**Band gap, electron affinity and ionisation energy of films with (010) faces that contain oxygen**

Listed here are the band gap, electron affinity and ionisation energy of 15 films with (010) faces that contain oxygen. All values were obtained from r2SCAN calculations run in the unnamed code.

```
crystal,crystal structure,film,band gap (eV),electron affinity (eV),ionisation energy (eV)
PbO2(010),Pbcn,14.8 Å,0.4,7.201,7.59
NiWO4(010),P2/c,11.2 Å,1.7,6.122,7.83
In2O3(010),Pbcn,8.3 Å,0.8,5.737,6.52
ZnCdO2(010),Pmn2_1,6.1 Å,0.2,5.475,5.64
Zr3HfO8(010),Immm,10.4 Å,3.0,4.153,7.19
TaGaO4(010),P2/c,16.7 Å,3.8,4.061,7.89
SiO2(010),Pna2_1,17.8 Å,4.5,3.724,8.26
ZrO2(010),Pca2_1,5.1 Å,3.8,3.672,7.51
MgZnO2(010),Pmc2_1,11.2 Å,2.2,2.970,5.18
Li2PdO2(010),Immm,5.7 Å,1.4,2.861,4.30
LaSbO4(010),Pbcn,6.5 Å,3.5,2.115,5.59
Ba3MoO6(010),C2/m,6.0 Å,2.9,1.411,4.34
CaO2(010),C2/c,5.3 Å,2.1,1.079,3.18
SrCa4O5(010),C2/m,6.8 Å,2.6,1.063,3.67
Li2O(010),Pnma,9.3 Å,3.0,0.945,3.96
```

Electron affinity and ionisation energy follow each other loosely: the crystals with a larger electron affinity are mostly those with a higher ionisation energy. An exception is found for In2O3(010) and SiO2(010): In2O3(010) has the larger electron affinity of the two (5.737 eV against 3.724 eV), yet its ionisation energy is lower (6.52 eV against 8.26 eV). In terms of ionisation energy, SiO2(010) comes out on top with 8.26 eV, and CaO2(010) at the bottom with 3.18 eV.